For each of 7 crystals that contain zinc, net spin moment per atom and density of states near the Fermi level are given. These were obtained with LDA, run in CP2K. Prior to these calculations, all structures had been relaxed with PBEsol.

| crystal | structure | net moment per atom (μB) | DOS within 0.2 eV of the Fermi level (states/eV per atom) |
|---|---|---|---|
| MnZn | CsCl type | 1.47 | 0.557 |
| MnZnSe2 | P-3m1 | 1.21 | 0.244 |
| Mn2ZnNi4Ge | C2/m | 1.02 | 0.477 |
| ZnCrTe2 | R-3m | 0.86 | 0.449 |
| ZnFeNiPb | P4mm | 0.68 | 0.841 |
| ZnCo | P6/mmm | 0.64 | 0.753 |
| Zn3CuO4 | Cm | 0.12 | 0.310 |

The net spin moment per atom and the density of states near the Fermi level appear unrelated here. The mean net spin moment per atom is 1.23 μB for the 3 crystals that contain manganese and 0.57 μB for all others.